We report the entropy at 298 K and minimum optical phonon frequency of 14 crystals of space group P3m1. Every value results from a calculation with PBEsol in Quantum ESPRESSO.

| crystal | entropy at 298 K (J/(K·mol of atoms)) | min. optical phonon at Γ (cm⁻¹) |
|---|---|---|
| ScAl2N3 | 13 | 117.5 |
| Al2PN | 17 | 144.9 |
| ScAlInN3 | 17 | 131.5 |
| Al3P2N | 20 | 87.3 |
| ScInN2 | 20 | 121.9 |
| CaAlSiH | 21 | 182.7 |
| BaAlSiH | 24 | 146.2 |
| Al2SbP | 28 | 64.4 |
| Mg2HgS3 | 32 | 34.3 |
| In2AsP | 36 | 43.3 |
| Cd2HgS3 | 39 | 26.7 |
| MgCdTe2 | 43 | 31.2 |
| CdHgSeS | 44 | 27.8 |
| HgCdTe2 | 51 | 22.1 |

A higher minimum optical phonon frequency mostly goes with a lower entropy at 298 K in this set. Compared with ScAl2N3, CaAlSiH has a higher minimum optical phonon frequency (182.7 cm⁻¹ against 117.5 cm⁻¹), yet a higher entropy at 298 K (21 J/(K·mol of atoms) against 13 J/(K·mol of atoms)), contrary to the trend.